This table collects calculated defect formation energy and gap between filled and empty levels for 9 sulfur interstitials. The method throughout is r2SCAN, and the program is GPAW.

| crystal | crystal structure | defect | defect formation energy (eV) | gap between filled and empty levels (eV) |
|---|---|---|---|---|
| ZnCd2Se2S | I-4m2 | S interstitial, cell of 31 atoms | 1.326 | 1.16 |
| CdZnS2 | P-4m2 | S interstitial, cell of 33 atoms | 1.516 | 1.61 |
| Ga2HgS4 | I-4 | S interstitial, cell of 36 atoms | 1.785 | 1.38 |
| Hg2TeS | P6_3mc | S interstitial, cell of 33 atoms | 2.120 | 0.00 |
| RuGeS | Pmn2_1 | S interstitial, cell of 25 atoms | 3.934 | 0.16 |
| Cd6SeS5 | Cm | S interstitial, cell of 25 atoms | 1.421 | 1.17 |
| CdS | wurtzite | S interstitial, cell of 37 atoms | 3.135 | 1.12 |
| Cd3Hg3Se5S | P3m1 | S interstitial, cell of 37 atoms | 1.242 | 0.03 |
| NaYS2 | R-3m | S interstitial, cell of 29 atoms | 1.728 | 2.51 |

No clear connection between the defect formation energy and the gap between filled and empty levels can be seen in these data. Averaged over the 3 crystals that contain mercury, the gap between filled and empty levels is 0.47 eV, compared with 1.29 eV for the rest. Defect energies in this table are for neutral defects, with atoms exchanged with the pure elements.